### Results for crystals of two elements: longitudinal speed of sound, linear thermal expansion coefficient at 300 K, shear modulus and Debye temperature

Values of longitudinal speed of sound, linear thermal expansion coefficient at 300 K, shear modulus and Debye temperature were calculated for 9 crystals of two elements using PET-OMAD-S in UPET and are tabulated here.

| crystal | longitudinal speed of sound (km/s) | linear thermal expansion at 300 K (×10⁻⁶/K) | shear modulus (GPa) | elastic Debye temperature (K) |
|---|---|---|---|---|
| CaI2 (Pnnm) | 2.57 | 21.2 | 7.2 | 129 |
| InAs (NiAs type) | 3.51 | 19.9 | 15.5 | 178 |
| Hg2Ir (P4/mmm) | 3.51 | 8.6 | 50.3 | 217 |
| ZrNi (Cmcm) | 4.88 | 9.9 | 38.7 | 297 |
| CuS2 (Pa-3) | 5.38 | 14.0 | 29.9 | 344 |
| TaMo3 (P4/mmm) | 5.34 | 5.4 | 84.0 | 348 |
| Ni3Se2 (R32) | 4.97 | 12.3 | 51.9 | 356 |
| VCr3 (Fm-3m) | 6.58 | 8.1 | 71.4 | 459 |
| NiB (Pnma) | 7.55 | 8.9 | 110.8 | 651 |

- Ranked by linear thermal expansion coefficient at 300 K, the crystals largely fall in the reverse order in shear modulus, but the match is not exact.
- NiB is an exception to this: its linear thermal expansion coefficient at 300 K is larger than that of VCr3 (8.9 ×10⁻⁶/K against 8.1 ×10⁻⁶/K), yet its shear modulus is higher (110.8 GPa against 71.4 GPa).
- CaI2 shows the largest linear thermal expansion coefficient at 300 K in the table (21.2 ×10⁻⁶/K). The smallest linear thermal expansion coefficient at 300 K belongs to TaMo3 (5.4 ×10⁻⁶/K).